## Distance to the site's neighbours, density of states near the Fermi level and change in volume per atom for point defects in crystals that contain silicon: calculated values

Below, the distance to the site's neighbours, density of states near the Fermi level and change in volume per atom are listed for 11 point defects in crystals that contain silicon. These values were obtained from calculations with PBEsol in the unnamed code.

| crystal | crystal structure | defect | mean distance to neighbours (Å) | DOS within 0.4 eV of the Fermi level (states/eV per atom) | change in volume (%) |
|---|---|---|---|---|---|
| Si7Ge4C3 | R3m | 25% P | 2.270 | 0.193 | −3.737 |
| Si2Sn | C2/m | 12.5% As | 2.612 | 0.210 | −1.402 |
| NbPt2Si3 | Pmc2_1 | Hf-doped, cell of 24 atoms | 2.760 | 0.332 | 1.200 |
| PdPt3Si4 | Pm | Ga-doped, cell of 32 atoms | 2.645 | 0.245 | 0.317 |
| PtSi | Pnma | 6.25% Cu | 2.617 | 0.256 | −0.658 |
| Co3PdSi4 | R3 | 12.5% Ga | 2.624 | 0.306 | 1.255 |
| Si3C2 | Cm | 8.33% B | 1.634 | 0.035 | −3.943 |
| ZrTiSi4 | Amm2 | Ni-doped, cell of 30 atoms | 2.620 | 0.289 | −0.779 |
| Ti2Si3Ge | P2 | Ga-doped, cell of 36 atoms | 2.691 | 0.385 | 0.183 |
| Si2GeC | P3m1 | Sb-doped, cell of 36 atoms | 2.472 | 0.258 | 1.647 |
| Si4PbC5 | R3m | Ge-doped, cell of 40 atoms | 1.997 | 0.044 | 0.684 |

The largest distance to the site's neighbours in the table is found for Hf-doped NbPt2Si3 (2.760 Å), and the smallest for Si3C2 with 8.33% B (1.634 Å). The distance to the site's neighbours and the density of states near the Fermi level broadly rise together: the crystals with a larger distance to the site's neighbours mostly have a higher density of states near the Fermi level. This does not hold for Ga-doped PdPt3Si4 and Ni-doped ZrTiSi4. The distance to the site's neighbours of Ga-doped PdPt3Si4 is larger (2.645 Å against 2.620 Å), but its density of states near the Fermi level is lower, at 0.245 states/eV per atom against 0.289 states/eV per atom. Averaged over the 4 crystals that contain carbon, the distance to the site's neighbours comes to 2.093 Å. The other crystals give a mean of 2.653 Å.